Here, 7 films that contain cadmium are listed with their electron affinity and band gap. Each value was computed with PBE in VASP 6.6.1. A relaxation with PBEsol was done first. The calculations here use the resulting structures.

| crystal | crystal structure | film | electron affinity (eV) | band gap (eV) |
|---|---|---|---|---|
| CdPbO2(010) | P2_1/m | 8.0 Å | 3.0 | 2.12 |
| Mg2CdO3(110) | I4/mmm | 6.7 Å | 3.1 | 1.45 |
| Cd2TeSe(11-20) | R3m | 4.5 Å | 3.5 | 1.95 |
| Cd2PI(11-20) | R3m | 8.7 Å | 3.9 | 1.44 |
| CdTe(10-10) | P3_121 | 5.2 Å | 4.1 | 1.23 |
| CdS(110) | zinc blende | 8.2 Å | 4.2 | 1.75 |
| Cd2P3I(001) | C2/c | 7.4 Å | 4.5 | 0.26 |

Crystals with a larger electron affinity tend to have a smaller band gap. This is a general trend and not a strict rule. Comparing CdS(110) and Cd2PI(11-20) shows an exception. The electron affinity is larger for CdS(110) (4.2 eV) than for Cd2PI(11-20) (3.9 eV). The band gap, however, is larger for CdS(110) (1.75 eV) than for Cd2PI(11-20) (1.44 eV). The largest band gap in the table belongs to CdPbO2(010) (2.12 eV). The smallest band gap belongs to Cd2P3I(001) (0.26 eV).